Crystals of space group P-4m2 that contain bismuth compared by density of states near the Fermi level and lattice parameter a

The table below gives the density of states near the Fermi level and lattice parameter a of 10 crystals of space group P-4m2 that contain bismuth, calculated with PBE in VASP. Do not confuse the mean atomic mass with the calculated values. It is taken from the formula.

```
crystal	DOS within 0.2 eV of the Fermi level (states/eV per atom)	mean atomic mass (u)	a (Å)
BiVO4	0.312	53.99	3.469
BiAsO4	0.523	57.98	3.645
BiSbO4	0.262	65.79	3.690
Ca2FeMoBi4	0.630	133.48	4.424
Ba3Mg2Bi3	0.390	135.94	4.961
Ba3Ca2Bi3	0.654	139.89	4.948
Ba3Sr2Bi3	0.610	151.77	5.039
LiNd2AgBi4	1.237	154.90	4.601
Ba3Cd2Bi3	0.363	157.97	4.967
Ba3La2Bi3	1.226	164.59	4.872
```

A higher mean atomic mass usually goes with a larger lattice parameter a in this table. This is a tendency, and it has exceptions. A counterexample is LiNd2AgBi4, which has a higher mean atomic mass than Ba3Mg2Bi3 (154.90 u against 135.94 u) and still a lattice parameter a that is smaller (4.601 Å against 4.961 Å).